## Crystals that contain magnesium: calculated volume per atom and band gap

For 8 crystals that contain magnesium, the table gives the volume per atom and band gap as we calculate them with BEEF-vdW, using VASP.

```json
[
  {"crystal": "MgO (rock salt)", "volume per atom (Å³)": 9.7, "band gap (eV)": 4.64},
  {"crystal": "Mg3ZnSi2 (Pn-3m)", "volume per atom (Å³)": 20.4, "band gap (eV)": 0.00},
  {"crystal": "Mg2Si (antifluorite)", "volume per atom (Å³)": 21.4, "band gap (eV)": 0.38},
  {"crystal": "Mg7Zn (P-6m2)", "volume per atom (Å³)": 21.7, "band gap (eV)": 0.00},
  {"crystal": "MgS (P4_2/mnm)", "volume per atom (Å³)": 24.1, "band gap (eV)": 3.55},
  {"crystal": "SrMg2As2 (P-3m1)", "volume per atom (Å³)": 25.7, "band gap (eV)": 1.49},
  {"crystal": "Mg2Sc2Te2S3 (P-3m1)", "volume per atom (Å³)": 27.3, "band gap (eV)": 1.81},
  {"crystal": "Mg2TeSe (I-42d)", "volume per atom (Å³)": 30.8, "band gap (eV)": 2.34}
]
```

No clear tendency connects volume per atom and band gap in the table. The volume per atom is largest for Mg2TeSe, at 30.8 Å³, and smallest for MgO, at 9.7 Å³.